# Table of point defects in crystals that contain copper with distance to the site's neighbours, change in volume per atom and density of states near the Fermi level

The following table holds calculated distance to the site's neighbours, change in volume per atom and density of states near the Fermi level for 9 point defects in crystals that contain copper. VASP was used with PBE for all of them.

| crystal | crystal structure | defect | mean distance to neighbours (Å) | change in volume (%) | DOS within 0.4 eV of the Fermi level (states/eV per atom) |
|---|---|---|---|---|---|
| CuSe2 | Pa-3 | 6.25% S | 2.44 | −1.09 | 0.57 |
| CuAsS | Pnma | Al-doped, cell of 24 atoms | 2.45 | −0.45 | 0.16 |
| Hf2Al3Cu | R-3m | Fe-doped, cell of 24 atoms | 2.55 | −1.31 | 0.77 |
| AlCu6Ir | P4/mmm | Ni-doped, cell of 32 atoms | 2.58 | −0.86 | 0.37 |
| Cu3Au | Cu3Au type | Hg-doped, cell of 32 atoms | 2.71 | 0.85 | 0.31 |
| Cu3Sn | P6_3/mmc | In-doped, cell of 24 atoms | 2.78 | −0.09 | 0.28 |
| Al2Cu2Ag | R3m | Ga-doped, cell of 35 atoms | 2.79 | 0.18 | 0.32 |
| Al5CuWMo | P4/mmm | Ta-doped, cell of 32 atoms | 2.82 | 0.76 | 0.20 |
| MgCu4Sn | F-43m | Bi-doped, cell of 24 atoms | 3.03 | 1.71 | 0.20 |

No crystal in the table has a density of states near the Fermi level above that of Fe-doped Hf2Al3Cu, which is 0.77 states/eV per atom. No crystal has one below that of Al-doped CuAsS, which is 0.16 states/eV per atom. The change in volume per atom and the density of states near the Fermi level tend to move in opposite directions. There may be exceptions. The tendency does not hold for Hg-doped Cu3Au and Al-doped CuAsS. The change in volume per atom of Hg-doped Cu3Au is 0.85 %, that of Al-doped CuAsS is −0.45 %. The density of states near the Fermi level of Hg-doped Cu3Au is 0.31 states/eV per atom, that of Al-doped CuAsS is 0.16 states/eV per atom, so it is higher for Hg-doped Cu3Au.